This table holds calculated values, not measured ones: the mean nearest-neighbour distance, density and density of states near the Fermi level of 9 crystals of space group I4/mmm, obtained with PBE in CP2K.

| crystal | mean nearest-neighbour distance (Å) | density (g/cm³) | DOS within 0.2 eV of the Fermi level (states/eV per atom) |
|---|---|---|---|
| Nb2V3C5 | 2.1074 | 6.553 | 0.550 |
| HfTi2N3 | 2.1126 | 8.410 | 0.378 |
| SrCaCu2O4 | 2.1257 | 5.047 | 0.191 |
| YSc4N5 | 2.2272 | 4.591 | 0.021 |
| LiCu2P2 | 2.4019 | 4.442 | 0.203 |
| YNi2P2 | 2.4204 | 6.264 | 0.317 |
| BaRu2As2 | 2.6662 | 7.343 | 0.388 |
| Al4Pt | 2.7560 | 6.359 | 0.388 |
| Cd2SnTe3 | 3.0896 | 6.605 | 0.279 |

I find the highest density of states near the Fermi level for Nb2V3C5, 0.550 states/eV per atom, and the lowest for YSc4N5, 0.021 states/eV per atom. As a tendency, the density of states near the Fermi level and the density rise together in this table. Nb2V3C5 and HfTi2N3 go against this: with 0.550 states/eV per atom against 0.378 states/eV per atom, Nb2V3C5 has the higher density of states near the Fermi level, while its density (6.553 g/cm³) is lower than that of HfTi2N3 (8.410 g/cm³). Comparing Al4Pt with Cd2SnTe3 gives another exception. With 0.388 states/eV per atom against 0.279 states/eV per atom, the density of states near the Fermi level of Al4Pt is higher, whereas its density is lower: 6.359 g/cm³ against 6.605 g/cm³.